Calculations with r2SCAN in VASP gave the entropy at 298 K, shear modulus and volume per atom of 8 crystals that contain barium, which are collected in the table. The mean atomic mass in the table is not a result of the calculations. It follows directly from the chemical formula. Not all of these crystals are known to be obtainable. Such calculations cannot decide this, and some exist only in calculation.

| crystal | entropy at 298 K (J/(K·mol of atoms)) | shear modulus (GPa) | mean atomic mass (u) | volume per atom (Å³) |
|---|---|---|---|---|
| BaSrNbAlO6 (F-43m) | 19.6 | 113 | 44.08 | 12.3 |
| Ba2NbAlO6 (Fm-3m) | 19.5 | 106 | 49.05 | 12.7 |
| Ba2TiNbO6 (Fm-3m) | 21.1 | 107 | 51.14 | 13.5 |
| Ba2HfTiO6 (Fm-3m) | 22.8 | 112 | 59.70 | 13.6 |
| Ba2ZrTiO6 (Fm-3m) | 22.8 | 108 | 50.97 | 13.8 |
| BaH2 (Pnma) | 19.1 | 18 | 46.45 | 18.4 |
| BaSi2 (P4_332) | 32.0 | 39 | 64.50 | 25.5 |
| Ba5Se4S (Immm) | 44.7 | 23 | 103.46 | 36.0 |

In general, the mean atomic mass is higher where the entropy at 298 K is higher. Against the tendency, BaSrNbAlO6 shows a higher entropy at 298 K than Ba2NbAlO6 (19.6 J/(K·mol of atoms) against 19.5 J/(K·mol of atoms)) together with a lower mean atomic mass (44.08 u against 49.05 u). The mean entropy at 298 K is 21.2 J/(K·mol of atoms) among the 5 crystals that contain oxygen and 31.9 J/(K·mol of atoms) among the remainder.